# Table of effective electron mass, elastic constant C33, shear modulus and density for crystals of space group P3m1

Below are 7 crystals of space group P3m1. For each, the effective electron mass, elastic constant C33, shear modulus and density were calculated. The calculations used PBE in the unnamed code.

| crystal | electron mass (mₑ) | C33 (GPa) | shear modulus (GPa) | density (g/cm³) |
|---|---|---|---|---|
| Cd3HgSeS3 | 0.052 | 83.0 | 16.3 | 5.453 |
| ZnCd5SeS5 | 0.114 | 92.9 | 17.9 | 4.679 |
| CdZnS2 | 0.143 | 113.8 | 22.6 | 4.364 |
| Be3Cd3Se5S | 0.153 | 136.0 | 22.8 | 4.846 |
| Al2B2AsPN2 | 0.268 | 354.2 | 108.4 | 3.590 |
| Si4SnC5 | 0.349 | 477.4 | 150.0 | 4.166 |
| Si5SnC6 | 0.469 | 480.4 | 154.8 | 4.013 |

- Sorted by effective electron mass, the crystals stand in the same order as sorted by elastic constant C33. There is no exception.
- The elastic constant C33 ranges from 83.0 GPa for Cd3HgSeS3 to 480.4 GPa for Si5SnC6.
- Split the table in two. The 4 crystals that contain sulfur average 106.4 GPa in elastic constant C33. The others average 437.3 GPa.